We calculated the minimum direct gaps of 6 crystals of space group P3m1. The method was WC, and the program was SIESTA. The results fill the table below. A separate method, PBEsol, was used earlier to relax the crystal structures. One column needs no calculation. The mean atomic mass comes straight from the formula.

| crystal | minimum direct gap (eV) | mean atomic mass (u) |
|---|---|---|
| Ga3AlAs4 | 0.6 | 67 |
| AlGa7P8 | 1.4 | 48 |
| LaYGa2O6 | 1.4 | 46 |
| AlGa7N8 | 2.1 | 39 |
| Al2GaN3 | 3.1 | 28 |
| YAl4BN6 | 2.0 | 24 |

The minimum direct gap and the mean atomic mass tend to move in opposite directions. Where the minimum direct gap is larger, the mean atomic mass is usually lower. Not every crystal fits. AlGa7N8 has a larger minimum direct gap than YAl4BN6, 2.1 eV against 2.0 eV. Yet its mean atomic mass is higher, 39 u against 24 u. The 3 crystals that contain nitrogen have a mean minimum direct gap of 2.4 eV. The others average 1.1 eV. The minimum direct gap ranges from 0.6 eV for Ga3AlAs4 up to 3.1 eV for Al2GaN3.